## Results for point defects in crystals that contain molybdenum: change in volume per atom and distance to the site's neighbours

EAM calculations in LAMMPS give the change in volume per atom and distance to the site's neighbours shown below for 10 point defects in crystals that contain molybdenum.

```
crystal  crystal structure                      defect  change in volume (%)  mean distance to neighbours (Å)
W2Mo                I4/mmm  Fe-doped, cell of 27 atoms                  −0.8                           2.7076
W3Mo4                  R3m  Ta-doped, cell of 28 atoms                   0.3                           2.7389
WMo3                  Cmmm                    8.33% Ta                   0.7                           2.7409
W3Mo2               I4/mmm  Ta-doped, cell of 25 atoms                   0.4                           2.7424
TaMo                  Cmmm                      25% Fe                  −3.4                           2.7540
TaW3Mo2                 Cm                    16.7% Zr                   0.4                           2.7786
W3Mo                  Cmmm                    8.33% Zr                   1.6                           2.7853
Ta5W4Mo             P4/mmm  Zr-doped, cell of 40 atoms                   0.5                           2.8327
Mo                     bcc  Pb-doped, cell of 32 atoms                   2.5                           2.8363
TiTaMo6             P4/mmm  Pb-doped, cell of 32 atoms                   2.4                           2.8570
```

With 2.8570 Å, Pb-doped TiTaMo6 tops the table in distance to the site's neighbours. At the bottom is Fe-doped W2Mo, with 2.7076 Å. Crystals whose change in volume per atom is larger tend to have a larger distance to the site's neighbours as well. One case against the tendency is WMo3 with 8.33% Ta versus TaW3Mo2 with 16.7% Zr: change in volume per atom 0.7 % against 0.4 %, but distance to the site's neighbours 2.7409 Å against 2.7786 Å, so the distance to the site's neighbours of WMo3 with 8.33% Ta is smaller. Ta-doped W3Mo4 is another exception: its change in volume per atom is larger than that of TaMo with 25% Fe (0.3 % against −3.4 %), yet its distance to the site's neighbours is smaller (2.7389 Å against 2.7540 Å). Crystals that contain tungsten (7 in all) average 2.7609 Å in distance to the site's neighbours, against 2.8158 Å for the remaining ones.